## Results for crystals of three elements: mean nearest-neighbour distance, elastic constant C33 and elastic constant C12

The mean nearest-neighbour distance, elastic constant C33 and elastic constant C12 of 13 crystals of three elements were computed at the PET-OMAD-S level with UPET. The table below gives the results.

| crystal | structure | mean nearest-neighbour distance (Å) | C33 (GPa) | C12 (GPa) |
|---|---|---|---|---|
| InAuTe2 | R3m | 2.750 | 64.32 | 50.23 |
| SrCuP | P6_3/mmc | 2.614 | 96.38 | 36.05 |
| Ti2GaSi | P6_3/mmc | 2.530 | 159.00 | 99.94 |
| CdHgS2 | P-4m2 | 2.528 | 69.18 | 38.39 |
| Mg2SeS | P-4m2 | 2.486 | 59.89 | 30.68 |
| SnPb2C | P3m1 | 2.431 | 81.27 | 30.47 |
| InSiB | P6_3/mmc | 2.386 | 67.25 | 111.98 |
| Zr5C2N3 | R-3m | 2.288 | 386.95 | 125.90 |
| V2WC3 | P-62c | 2.117 | 724.33 | 146.59 |
| Ga3InN4 | I4/mmm | 2.109 | 335.83 | 152.32 |
| Mg3TiB8 | P6/mmm | 1.992 | 321.76 | 72.26 |
| WGeO4 | I-4m2 | 1.955 | 100.07 | 81.93 |
| VGaC2 | P6_3mc | 1.899 | 194.85 | 153.35 |

The elastic constant C33 was highest for V2WC3, with 724.33 GPa, and lowest for Mg2SeS, with 59.89 GPa. The elastic constant C33 mostly rose with the elastic constant C12 across the table. InAuTe2 and SnPb2C went against this tendency. InAuTe2 had the higher elastic constant C12 (50.23 GPa against 30.47 GPa), yet its elastic constant C33 (64.32 GPa) was lower than that of SnPb2C (81.27 GPa). The 4 crystals that contain carbon had a mean elastic constant C33 of 346.85 GPa. The others had a mean of 141.52 GPa.